## Calculated mean nearest-neighbour distance and density for crystals that contain tin

The mean nearest-neighbour distance and density shown for these 8 crystals that contain tin come from PET-MAD-S 1.6 calculations run in UPET. The mean atomic mass is not a calculated result but follows from the formula.

| crystal | mean nearest-neighbour distance (Å) | density (g/cm³) | mean atomic mass (u) |
|---|---|---|---|
| Si2GeSn (P3m1) | 2.4636 | 4.2 | 62 |
| SiGeSn2 (C2/m) | 2.5328 | 5.1 | 85 |
| SiSn5N8 (Pm) | 1.9501 | 5.7 | 52 |
| Sn3N4 (P31c) | 2.0329 | 5.8 | 59 |
| Ge5Sn (P2_1) | 2.5158 | 5.9 | 80 |
| Ni6Cu2PdSn3 (P-3m1) | 2.5188 | 9.8 | 78 |
| AgAu2Sn (Cmcm) | 2.8765 | 13.2 | 155 |
| Au3Sn (Imm2) | 2.8488 | 15.2 | 177 |

A higher mean atomic mass mostly goes with a larger mean nearest-neighbour distance. Ge5Sn runs against this: its mean atomic mass is higher than that of Ni6Cu2PdSn3 (80 u against 78 u), yet its mean nearest-neighbour distance is smaller (2.5158 Å against 2.5188 Å). The mean nearest-neighbour distance ranges from 1.9501 Å for SiSn5N8 to 2.8765 Å for AgAu2Sn.